Below: band gaps for 20 crystals of two elements, as calculated with HLE17 in VASP 6.6.1. Geometry: relaxed with HSE06 prior to the calculations recorded here. Mean atomic mass was not a result of the runs. It was worked out from each formula.

| crystal | structure | band gap (eV) | mean atomic mass (u) |
|---|---|---|---|
| BN | wurtzite | 6.7 | 12 |
| SiO2 | P3_221 | 7.2 | 20 |
| SiO2 | I-42d | 7.1 | 20 |
| SiC | P3m1 | 2.6 | 20 |
| TiO2 | Pnma | 2.6 | 27 |
| ScN | zinc blende | 3.0 | 29 |
| K2O | antifluorite | 3.2 | 31 |
| ZrO2 | P2_1/c | 4.0 | 41 |
| NbO2 | I4_1/a | 0.7 | 42 |
| GaN | zinc blende | 2.3 | 42 |
| GeS2 | I-42d | 3.1 | 46 |
| SnO2 | rutile | 1.5 | 50 |
| SiGe | zinc blende | 1.3 | 50 |
| YN | rock salt | 0.7 | 51 |
| In2O3 | R-3c | 2.0 | 56 |
| WO3 | P4/ncc | 0.9 | 58 |
| HfO2 | P4_2/nmc | 4.9 | 70 |
| ZnTe | wurtzite | 1.8 | 96 |
| GeTe | R3m | 0.9 | 100 |
| PtS | P4_2/m | 0.3 | 114 |

SiO2 (P3_221) came out with the largest band gap (7.2 eV), while PtS had the smallest band gap (0.3 eV). A larger band gap tended to go with a lower mean atomic mass in this table. Against this tendency, the mean atomic mass of HfO2 (70 u) was higher than that of NbO2 (42 u), even though HfO2 had the larger band gap (4.9 eV against 0.7 eV). The mean band gap was 4.5 eV among the 4 crystals that contain silicon and 2.4 eV among the rest.